## Calculated density of states near the Fermi level, maximum atomic spin moment and work function for films with (001) faces

For 6 films with (001) faces we calculated density of states near the Fermi level, maximum atomic spin moment and work function with LDA, using Quantum ESPRESSO, and collected the results in the table. Before these calculations, the structures were relaxed with PBE.

| crystal | film | DOS within 0.2 eV of the Fermi level (states/eV per atom) | max. spin moment of an atom (μB) | work function (eV) |
|---|---|---|---|---|
| Ni2Pt3(001) | 10 Å, Ni at the surface | 1.7 | 0.920 | 5.0 |
| Fe(001) | 10 Å, Fe at the surface | 1.2 | 2.895 | 4.3 |
| Fe5Ru2(001) | 10 Å, Ru at the surface | 1.1 | 2.493 | 5.0 |
| Co2Ni3H5(001) | 9 Å, Co at the surface | 0.8 | 1.270 | 5.1 |
| MnO(001) | 11 Å, Mn at the surface | 0.5 | 4.014 | 3.5 |
| Mn3Cu2O5(001) | 11 Å, Cu at the surface | 0.4 | 3.557 | 4.9 |

The highest density of states near the Fermi level in the table belongs to Ni2Pt3(001), at 1.7 states/eV per atom. At the other end is Mn3Cu2O5(001), with 0.4 states/eV per atom. The maximum atomic spin moment and the density of states near the Fermi level tend to move in opposite directions: a larger maximum atomic spin moment usually comes with a lower density of states near the Fermi level. An exception appears with Fe(001) (maximum atomic spin moment 2.895 μB, density of states near the Fermi level 1.2 states/eV per atom) and Co2Ni3H5(001) (maximum atomic spin moment 1.270 μB, density of states near the Fermi level 0.8 states/eV per atom): the crystal with the larger maximum atomic spin moment, Fe(001), has the higher density of states near the Fermi level.